Band gaps of crystals that contain oxygen

For 12 crystals that contain oxygen, the band gaps were calculated at the PBEsol level in the unnamed plane-wave code. The results are tabulated below. No calculation was needed for the mean atomic mass, which followed from the formula.

<table>
<tr><th>crystal</th><th>structure</th><th>mean atomic mass (u)</th><th>band gap (eV)</th></tr>
<tr><td>HfPbO3</td><td>Pm-3m</td><td>86.7</td><td>2.37</td></tr>
<tr><td>TaAgO3</td><td>R3c</td><td>67.4</td><td>1.77</td></tr>
<tr><td>PbTiO3</td><td>cubic perovskite</td><td>60.6</td><td>1.57</td></tr>
<tr><td>Cd2SnO4</td><td>Pbam</td><td>58.2</td><td>0.48</td></tr>
<tr><td>TeO2</td><td>Pbca</td><td>53.2</td><td>2.07</td></tr>
<tr><td>Rh2O3</td><td>corundum</td><td>50.8</td><td>0.63</td></tr>
<tr><td>Cu2O</td><td>P4_2/nnm</td><td>47.7</td><td>0.51</td></tr>
<tr><td>AlWO4</td><td>C2/m</td><td>45.8</td><td>1.08</td></tr>
<tr><td>CaSnO3</td><td>R-3</td><td>41.4</td><td>3.09</td></tr>
<tr><td>ZnO</td><td>Cm</td><td>40.7</td><td>0.71</td></tr>
<tr><td>Ti2O3</td><td>P2_1/m</td><td>28.7</td><td>0.00</td></tr>
<tr><td>TiO2</td><td>Pbcn</td><td>26.6</td><td>2.66</td></tr>
</table>

Sorting the entries by band gap did not bring any order into the mean atomic mass. The band gap was largest for CaSnO3 (3.09 eV) and smallest for Ti2O3 (0.00 eV).